Calculated elastic constant C12, Young's modulus and mean nearest-neighbour distance of crystals that contain caesium

The table covers 11 crystals that contain caesium. Each row gives elastic constant C12, Young's modulus and mean nearest-neighbour distance as calculated with PET-OMat-S, using UPET 0.3.1. Calculations of this kind cannot show that all of these crystals can be made. Some of them exist only on paper.

```
crystal      structure  C12 (GPa)  Young's modulus (GPa)  mean nearest-neighbour distance (Å)
Cs4NbBiCl12       R-3m          4                   6.61                               2.7753
Cs2CrAgCl6       P-3m1          7                  10.21                               2.6766
Cs2MoBr3Cl3        R3m          6                  10.41                               2.7715
Cs2TlAuI6       P4/mmm         11                  10.77                               3.1817
Cs3SbAsBr9        P3m1          6                  11.75                               2.9624
CsLiBr2         P4/nmm         20                  13.87                               2.8715
Cs2AlAgBr6       Fm-3m         20                  16.11                               2.8541
CsRbSn2Br6      P4/mmm          7                  21.02                               3.1814
CsF          rock salt         12                  25.86                               3.0590
Cs3NbAl2Si3      P-62m         42                  37.00                               3.0046
Cs4MnNi3F12       R-3m         32                  59.70                               2.2624
```

Cs4MnNi3F12 has the smallest mean nearest-neighbour distance, 2.2624 Å, and Cs2TlAuI6 the largest, 3.1817 Å. The mean nearest-neighbour distance tells you little about the Young's modulus here. The two show no clear link in this table.